Table of maximum atomic spin moments for crystals that contain palladium

We calculated the maximum atomic spin moments of 13 crystals that contain palladium with PBE, using CP2K 2026.2. The table collects the results. Before these calculations, the structures had been relaxed with PBEsol. The mean atomic mass is not a calculated result. It follows from the formula.

<table>
<tr><th>crystal</th><th>structure</th><th>max. spin moment of an atom (μB)</th><th>mean atomic mass (u)</th></tr>
<tr><td>CoPd4PtSi3</td><td>Pm</td><td>0.00</td><td>84.88</td></tr>
<tr><td>NiPd3</td><td>P6_3/mmc</td><td>0.00</td><td>94.49</td></tr>
<tr><td>Pd3Ru3Si2Ge</td><td>P-6</td><td>0.03</td><td>83.47</td></tr>
<tr><td>NiPd</td><td>P4/mmm</td><td>0.77</td><td>82.56</td></tr>
<tr><td>CoPd</td><td>R-3m</td><td>1.90</td><td>82.68</td></tr>
<tr><td>Fe2CoPd</td><td>P4/mmm</td><td>2.81</td><td>69.26</td></tr>
<tr><td>FePd</td><td>C2/m</td><td>3.00</td><td>81.13</td></tr>
<tr><td>Fe2PdPt</td><td>Pmmm</td><td>3.02</td><td>103.30</td></tr>
<tr><td>FePd3</td><td>Cu3Au type</td><td>3.62</td><td>93.78</td></tr>
<tr><td>Mn2Ni4PdPt</td><td>Pmmm</td><td>3.78</td><td>80.77</td></tr>
<tr><td>MnFePdPt</td><td>P4mm</td><td>3.93</td><td>103.07</td></tr>
<tr><td>MnFePd2</td><td>Pmmm</td><td>4.07</td><td>80.91</td></tr>
<tr><td>MnPd2Ge</td><td>Heusler</td><td>4.31</td><td>85.10</td></tr>
</table>

In this table the maximum atomic spin moment and the mean atomic mass show no clear relation. Same maximum atomic spin moment within a small margin, 3.00 μB for FePd and 3.02 μB for Fe2PdPt, but a clear gap in mean atomic mass: 81.13 u and 103.30 u. If we group by whether the crystals contain manganese, the 4 that do average 4.02 μB in maximum atomic spin moment, and the others 1.68 μB. Some of these crystals exist only on paper, and calculations like these do not tell whether all of them can be made.